# Transverse speed of sound and bulk modulus of crystals of two elements

The values in the following table, the transverse speed of sound and bulk modulus of 11 crystals of two elements, were obtained from PET-MAD-S 1.6+D3(BJ) calculations in UPET.

| crystal | structure | transverse speed of sound (km/s) | bulk modulus (GPa) |
|---|---|---|---|
| Si3N4 | Fd-3m | 8.021 | 297 |
| GeC | zinc blende | 5.064 | 184 |
| GeC | P6_3mc | 5.037 | 184 |
| ScN | P6_3/mmc | 4.250 | 160 |
| Sn3N4 | Fd-3m | 3.723 | 191 |
| GaAs | wurtzite | 2.764 | 66 |
| BeTe | wurtzite | 2.701 | 57 |
| ZnTe | P6_222 | 2.229 | 56 |
| ZnTe | R3m | 2.050 | 49 |
| InSb | wurtzite | 1.887 | 45 |
| HgSe | zinc blende | 1.214 | 48 |

Of the crystals in the table, Si3N4 has the highest bulk modulus, at 297 GPa, while InSb has the lowest, at 45 GPa. The bulk modulus and the transverse speed of sound largely go together: a higher bulk modulus usually comes with a higher transverse speed of sound. Not every pair fits, however. Compared with GeC (zinc blende), Sn3N4 has the higher bulk modulus, 191 GPa against 184 GPa, and still its transverse speed of sound of 3.723 km/s is lower than the 5.064 km/s of GeC (zinc blende). If we separate the 3 crystals that contain nitrogen from the rest, their mean bulk modulus is 216 GPa, compared with 86 GPa for the rest.